Computed density and mean nearest-neighbour distance of crystals of three elements

This table covers 13 crystals of three elements. For each crystal it gives density and mean nearest-neighbour distance, as calculated with r2SCAN in VASP.

```
crystal              density (g/cm³)  mean nearest-neighbour distance (Å)
Mn3GaCo4 (I4_1/amd)             8.54                               2.4457
GeSn2Te3 (P-3m1)                6.30                               3.1001
TaNbSe5 (C2/m)                  5.57                               2.5009
Cu2AuSn (F-43m)                11.49                               2.7489
SrHF (half-Heusler)             3.63                               2.5183
Na2SnCl6 (Fm-3m)                2.65                               2.6620
ZrNbN2 (Pmmn)                   7.78                               2.2315
ZrTaSi (Ima2)                   9.47                               2.6697
Ga2Au2C3 (R3m)                  9.49                               2.0238
Cs2BrCl (P4/mmm)                4.17                               3.6454
Ag6SnSb (Pmm2)                  9.62                               2.9521
MgHgSe2 (P3m1)                  5.70                               2.6080
LaAlSe3 (R-3c)                  5.59                               2.6270
```

The density does not follow the mean nearest-neighbour distance in any clear way here. Compare ZrTaSi and LaAlSe3. Their mean nearest-neighbour distance is almost equal: 2.6697 Å and 2.6270 Å. Their density is not: 9.47 g/cm³ and 5.59 g/cm³. Of the crystals in the table, Cu2AuSn has the highest density, at 11.49 g/cm³. The lowest density belongs to Na2SnCl6, at 2.65 g/cm³.